The values in the following table are surface energy, work function and density of states near the Fermi level for 8 films that contain gold, all computed with PBEsol in GPAW 26.7.0.

```
crystal         crystal structure    film  surface energy (J/m²)  work function (eV)  DOS within 0.2 eV of the Fermi level (states/eV per atom)
Li2AuP(0001)             P6_3/mmc  15.5 Å                    0.4                1.90                                                      0.077
InAgAu(110)          half-Heusler   4.5 Å                    0.8                4.53                                                      0.389
CuAuSb(010)                  Pmm2  14.7 Å                    0.7                4.85                                                      0.357
YAuPb(110)           half-Heusler   7.1 Å                    1.2                4.10                                                      0.949
CuAuBi(100)                P4/nmm   6.3 Å                    0.8                4.50                                                      0.562
Ni2AuBi(110)              Heusler   8.9 Å                    0.8                4.54                                                      0.800
AlAu2Sn(11-20)              P-6m2   6.1 Å                    0.9                4.46                                                      0.352
AuSn2(001)                 I4/mmm  12.9 Å                    0.4                4.36                                                      0.376
```

The work function is largest for CuAuSb(010), with 4.85 eV, and smallest for Li2AuP(0001), with 1.90 eV. In this table I see no clear relation between density of states near the Fermi level and work function.